**Crystals of three elements: mean nearest-neighbour distance, minimum optical phonon frequency and bulk modulus**

This section reports mean nearest-neighbour distance, minimum optical phonon frequency and bulk modulus of 8 crystals of three elements, computed with SevenNet-l3i5 in SevenNet.

\begin{tabular}{lrrr}
\hline
crystal & mean nearest-neighbour distance (Å) & min. optical phonon at Γ (cm⁻¹) & bulk modulus (GPa) \\
\hline
Al2InAs3 (P3m1) & 2.517 & 52.4 & 59.37 \\
HfPdSi2 (Pmma) & 2.569 & 59.5 & 118.91 \\
Ta2Nb4Se15 (Cm) & 2.539 & 25.4 & 39.32 \\
YGaN2 (P3m1) & 2.040 & 113.1 & 124.35 \\
AlSb3As4 (Pmm2) & 2.641 & 38.0 & 34.01 \\
Mg4Zn3O7 (R-3m) & 2.140 & 67.3 & 154.93 \\
NbPO4 (Cmmm) & 1.779 & 77.6 & 290.36 \\
Sc3CuO (Pm-3m) & 2.341 & 58.0 & 88.87 \\
\hline
\end{tabular}

Crystals with a higher minimum optical phonon frequency tend to have a higher bulk modulus as well, though not in every case. YGaN2 and Mg4Zn3O7 do not follow this tendency. YGaN2 has the higher minimum optical phonon frequency (113.1 cm⁻¹ against 67.3 cm⁻¹), but its bulk modulus (124.35 GPa) is lower than that of Mg4Zn3O7 (154.93 GPa). Of the crystals listed, YGaN2 has the highest minimum optical phonon frequency, at 113.1 cm⁻¹, and Ta2Nb4Se15 the lowest, at 25.4 cm⁻¹.